Below are the ionisation energy, band gap and electron affinity of 8 films with (010) faces. None of these values is measured: each was calculated with HSE06@PBE, using GPAW. The crystal structures had been relaxed with r2SCAN before these calculations were carried out.

```
crystal           crystal structure    film  ionisation energy (eV)  band gap (eV)  electron affinity (eV)
Al2GaAs3(010)                  Imm2   6.1 Å                    5.58           0.98                    4.60
Ag4TeSe(010)                     Pc   4.3 Å                    5.67           2.03                    3.64
BeCd4Te3Se2(010)                 Cm   4.3 Å                    6.11           2.86                    3.25
Ag2SO4(010)                    Fddd  11.3 Å                    7.55           3.02                    4.53
LiInSe2(010)                 Pna2_1   4.2 Å                    6.80           3.20                    3.61
Ag2S(010)                      Cmcm   3.5 Å                    6.74           3.40                    3.34
CsGeBr2Cl(010)                   Cm   8.0 Å                    6.45           3.96                    2.49
CaF2(010)                    Pmc2_1   8.3 Å                    9.71           7.97                    1.74
```

- There is a general tendency for the band gap to rise with the ionisation energy: a higher ionisation energy mostly goes with a larger band gap.
- Compare Ag2SO4(010) with CsGeBr2Cl(010): Ag2SO4(010) has the higher ionisation energy (7.55 eV against 6.45 eV) but the smaller band gap (3.02 eV against 3.96 eV).
- Of the crystals in the table, CaF2(010) has the highest ionisation energy (9.71 eV) and Al2GaAs3(010) the lowest ionisation energy (5.58 eV).